### Data: formation energy, volume per atom and density of crystals that contain tin

Below are formation energy, volume per atom and density for 15 crystals that contain tin. The values were computed with r2SCAN, using the unnamed plane-wave code. Mean atomic mass: from the formula, not from the calculations.

```
crystal	structure	formation energy (eV/atom)	volume per atom (Å³)	mean atomic mass (u)	density (g/cm³)
SnBiSbTe4	P2	-0.1287	35.660	137.12	6.39
Ga2Ag9Sn	P-3m1	0.0367	17.605	102.42	9.66
Zr5Sn3	P6_3/mcm	-0.6455	22.773	101.53	7.40
CaLaSn	P6_3/mmc	-0.7123	31.254	99.23	5.27
Cu2AgSn3	R-3c	0.0712	20.156	98.52	8.12
Ge11Sn3	Cm	0.0361	25.314	82.50	5.41
Sr6GeSnO2	P4/mmm	-1.6415	26.462	74.91	4.70
SnS2	Pbcn	-0.3418	22.454	60.94	4.51
ZrSnS4	Imma	-1.1018	23.941	56.36	3.91
Ba2CaSn3O9	P-3m1	-2.4135	13.717	54.32	6.58
SiGe4Sn3C8	Fmm2	0.4325	13.144	48.18	6.09
Ti5SnP6	C2/m	-0.9372	16.537	45.32	4.55
MgAl2SnO6	R32	-2.6406	9.521	29.30	5.11
Si3SnO8	P-4m2	-2.5441	19.331	27.58	2.37
SiSnC8	Cm	0.7669	8.250	24.29	4.89
```

SnBiSbTe4 has the largest volume per atom in the table (35.660 Å³), SiSnC8 the smallest (8.250 Å³). The table shows a tendency toward a higher mean atomic mass in crystals with a larger volume per atom. The tendency does not hold for Sr6GeSnO2 and Ga2Ag9Sn. Although the volume per atom of Sr6GeSnO2 (26.462 Å³) is larger than that of Ga2Ag9Sn (17.605 Å³), its mean atomic mass (74.91 u) is lower than that of Ga2Ag9Sn (102.42 u). The mean volume per atom is 13.575 Å³ among the 3 crystals that contain silicon and 22.116 Å³ among the others.